Using UPET 0.3.1 with PET-OMat-S, I obtained elastic constant C13, elastic constant C11 and Poisson's ratio for 11 crystals of space group R-3m. These are listed in the table.

| crystal | C13 (GPa) | C11 (GPa) | Poisson's ratio |
|---|---|---|---|
| GePb4Te5 | 31 | 62.9 | 0.2786 |
| PrY | 18 | 63.0 | 0.2751 |
| LuTlSe2 | 26 | 74.5 | 0.2584 |
| Li4SeS | 19 | 74.8 | 0.2082 |
| Cu4GeTe5 | 53 | 95.6 | 0.3404 |
| AuIrTe2 | 57 | 107.9 | 0.3592 |
| Mg3ZnC4N8 | 60 | 128.7 | 0.3568 |
| FeNiAs4 | 112 | 168.6 | 0.3792 |
| CoPt3Si8 | 128 | 186.1 | 0.4236 |
| Y2Sc5N7 | 82 | 363.3 | 0.1971 |
| Ta2Nb3N5 | 258 | 376.5 | 0.3881 |

The Poisson's ratio and the elastic constant C13 tend to rise together: a higher Poisson's ratio usually comes with a higher elastic constant C13. An exception is GePb4Te5: its Poisson's ratio (0.2786) is higher than that of Y2Sc5N7 (0.1971), yet its elastic constant C13 (31 GPa) is lower than that of Y2Sc5N7 (82 GPa). The highest Poisson's ratio in the table belongs to CoPt3Si8 (0.4236), the lowest to Y2Sc5N7 (0.1971).